# Computed band gap, mean nearest-neighbour distance, lattice parameter b and formation energy for a set of crystals of space group P2/m that contain antimony

In the table, 8 crystals of space group P2/m that contain antimony are listed together with their band gap, mean nearest-neighbour distance, lattice parameter b and formation energy, obtained from PBEsol calculations performed in the unnamed code.

\begin{tabular}{lrrrr}
\hline
crystal & band gap (eV) & mean nearest-neighbour distance (Å) & b (Å) & formation energy (eV/atom) \\
\hline
TaSbO5 & 0.8 & 1.929 & 3.813 & -2.0377 \\
Li2YSbSe4 & 1.0 & 2.799 & 4.009 & -1.1798 \\
Li2YSbTe2Se2 & 0.6 & 2.850 & 4.160 & -0.9804 \\
Li2YSbTe4 & 0.8 & 2.997 & 4.278 & -0.8718 \\
SrEuMg4Sb4 & 0.0 & 2.940 & 4.694 & -0.7560 \\
MnCoSb4 & 0.0 & 2.536 & 3.293 & -0.1078 \\
In2Ag9Sb & 0.0 & 2.916 & 4.144 & -0.0333 \\
CrMoSb4 & 0.0 & 2.685 & 3.219 & 0.1398 \\
\hline
\end{tabular}

When the crystals are compared in pairs, the one with the larger mean nearest-neighbour distance usually also has the larger lattice parameter b. Compare CrMoSb4 and TaSbO5: the mean nearest-neighbour distance is larger for CrMoSb4 (2.685 Å against 1.929 Å), whereas the lattice parameter b of CrMoSb4 is smaller (3.219 Å against 3.813 Å). This does not follow the tendency. The smallest lattice parameter b was calculated for CrMoSb4, 3.219 Å, whereas SrEuMg4Sb4 reaches the largest lattice parameter b in the set, 4.694 Å.